**Results for crystals of space group Imma: band gap, density and mean nearest-neighbour distance**

The table lists the band gap, density and mean nearest-neighbour distance of 7 crystals of space group Imma, calculated with r2SCAN in the unnamed code.

```
crystal    band gap (eV)  density (g/cm³)  mean nearest-neighbour distance (Å)
LaIn2                0.0            7.167                               3.0973
PtSnTe4              0.0            7.151                               2.7470
Ca3SiO               0.3            2.631                               2.5050
PtSnSe4              0.5            6.816                               2.5540
PtSnS4               0.9            5.495                               2.4261
ZnCdSb2O7            1.5            6.715                               2.0124
LuYZr2O7             3.1            6.510                               2.1265
```

In most pairs, the crystal with the larger mean nearest-neighbour distance has the smaller band gap. The tendency fails for PtSnSe4 and Ca3SiO. Although PtSnSe4 has the larger mean nearest-neighbour distance, 2.5540 Å against 2.5050 Å, its band gap of 0.5 eV is larger than the 0.3 eV of Ca3SiO.